Calculated density, density of states near the Fermi level, volume per atom and formation energy for crystals with the rock-salt structure

For each of 9 crystals with the rock-salt structure, the table gives the density, density of states near the Fermi level, volume per atom and formation energy as calculated with RPBE in VASP.

```
crystal,density (g/cm³),DOS within 0.2 eV of the Fermi level (states/eV per atom),volume per atom (Å³),formation energy (eV/atom)
FeSi,5.180,1.50,13.5,0.29
CrN,5.926,0.96,9.2,-0.23
CdTe,6.637,0.43,30.0,-0.29
NbC,7.641,0.38,11.4,-0.62
TaC,14.092,0.33,11.4,-0.64
HfC,12.406,0.14,12.7,-1.01
TiN,5.255,0.44,9.8,-1.54
HfN,13.482,0.32,11.9,-1.56
ZrN,7.090,0.35,12.3,-1.58
```

The volume per atom of CdTe is the largest in the table, at 30.0 Å³, and that of CrN the smallest, at 9.2 Å³. No clear link between the volume per atom and the density of states near the Fermi level appears in these data. The volume per atom shows no steady trend down the group: TiN 9.8 Å³, ZrN 12.3 Å³, HfN 11.9 Å³.